Table of density of states near the Fermi level and maximum atomic spin moment for crystals of three elements

The table below lists the density of states near the Fermi level and maximum atomic spin moment of 10 crystals of three elements, all calculated with LDA in FLEUR. The crystal structures themselves had been relaxed beforehand with a different method, PBEsol.

| crystal | structure | DOS within 0.2 eV of the Fermi level (states/eV per atom) | max. spin moment of an atom (μB) |
|---|---|---|---|
| Fe5Co4Ni | P4/mmm | 1.08 | 2.6 |
| CsMn2P2 | I4/mmm | 0.78 | 1.6 |
| Mn3ZnN | Pm-3m | 0.93 | 1.0 |
| HfVO4 | R-3m | 0.50 | 1.0 |
| MnNi6Pt | P4/mmm | 1.74 | 2.7 |
| TiFe3N | Pm-3m | 0.94 | 0.0 |
| GdYN2 | P4/mmm | 0.04 | 6.9 |
| Mg3Cu2O5 | R-3m | 1.20 | 0.0 |
| Fe4Co3Ni | P4/mmm | 1.11 | 2.6 |
| CoRhMo6 | Pm-3 | 1.30 | 0.7 |

The density of states near the Fermi level ranges from 0.04 states/eV per atom for GdYN2 up to 1.74 states/eV per atom for MnNi6Pt. If you sort the crystals by density of states near the Fermi level, the maximum atomic spin moment jumps around without any clear trend. Averaged over the 3 crystals that contain nickel, the density of states near the Fermi level is 1.31 states/eV per atom. For the remaining crystals the mean is 0.81 states/eV per atom.